Formation energy and volume per atom of crystals that contain ruthenium

The table lists the formation energy and volume per atom of 6 crystals that contain ruthenium, calculated with r2SCAN+D3(BJ) in VASP 6.6.1.

\begin{tabular}{lrrr}
\hline
crystal & structure & formation energy (eV/atom) & volume per atom (Å³) \\
\hline
RuS4 & C2/c & 0.07 & 21.9 \\
RuSe4 & C2/m & -0.20 & 21.1 \\
RuS2 & P6\_3/mmc & -0.28 & 17.7 \\
RuS2 & CdI2 type & -0.34 & 16.6 \\
RuO4 & C2/c & -0.71 & 14.5 \\
RuS2 & Pa-3 & -0.81 & 14.7 \\
\hline
\end{tabular}

For most pairs of crystals in the table, the one with the higher formation energy also has the larger volume per atom. An exception is RuO4: its formation energy is higher than that of RuS2 (Pa-3) (-0.71 eV/atom against -0.81 eV/atom), yet its volume per atom is smaller (14.5 Å³ against 14.7 Å³). Of the crystals in the table, RuS4 has the highest formation energy (0.07 eV/atom) and RuS2 (Pa-3) the lowest formation energy (-0.81 eV/atom).